Calculations with Quantum ESPRESSO 7.5 at the PBEsol level supply the electron affinity and ionisation energy of the 12 sheets that contain tellurium assembled in the table.

| crystal | electron affinity (eV) | ionisation energy (eV) |
|---|---|---|
| SnTe | 3.450 | 3.9 |
| Mo2TeSe2S | 3.750 | 5.3 |
| VReTe4 | 4.051 | 4.8 |
| WGeTe3 | 4.243 | 4.4 |
| GeBi2Te4 | 4.248 | 5.2 |
| BiSb3Te6 | 4.329 | 5.1 |
| GeSnBi4Te8 | 4.350 | 5.0 |
| SnBi2Te4 | 4.404 | 5.1 |
| Bi4Sb2Te9 | 4.422 | 5.2 |
| Bi3SbTe6 | 4.434 | 5.3 |
| PbBi2Te4 | 4.444 | 5.4 |
| Sc2GeTe4 | 4.556 | 5.3 |

- In most of these crystals a larger electron affinity is matched by a higher ionisation energy, although this holds as a tendency rather than a rule.
- A counterexample is provided by GeSnBi4Te8, whose electron affinity is larger than that of Mo2TeSe2S (4.350 eV against 3.750 eV) while its ionisation energy is lower (5.0 eV against 5.3 eV).
- Of the crystals in the table, Sc2GeTe4 has the largest electron affinity, at 4.556 eV, while SnTe has the smallest, at 3.450 eV.